Using SevenNet at the SevenNet-l3i5+D3(BJ) level, the elastic constant C33 and bulk modulus were worked out for 9 crystals that contain sulfur, as the table shows. The mean atomic mass in the table was not a result of the calculations. It followed directly from the chemical formula.

| crystal | structure | mean atomic mass (u) | C33 (GPa) | bulk modulus (GPa) |
|---|---|---|---|---|
| Al4Se3S | P3m1 | 47.11 | 33 | 31 |
| Al4TeSeS2 | P3m1 | 47.33 | 32 | 26 |
| MgCdS2 | I-42d | 50.21 | 70 | 58 |
| GaInS2 | P-6m2 | 62.17 | 51 | 35 |
| Ga4Se3S | P3m1 | 68.48 | 46 | 36 |
| BiSb3S6 | R3m | 76.66 | 50 | 46 |
| WS2 | R3m | 82.65 | 58 | 64 |
| In4Se3S | P3m1 | 91.03 | 41 | 30 |
| Bi2Te2S | R-3m | 141.04 | 37 | 34 |

- No crystal in the table exceeded the elastic constant C33 of MgCdS2, which came to 70 GPa, and none fell below the 32 GPa of Al4TeSeS2.
- Broadly, the crystals with the higher elastic constants C33 were also those with the higher bulk moduli.
- One exception was MgCdS2 compared with WS2. Its elastic constant C33 was higher, at 70 GPa versus 58 GPa, but its bulk modulus, at 58 GPa, was lower than the 64 GPa of WS2.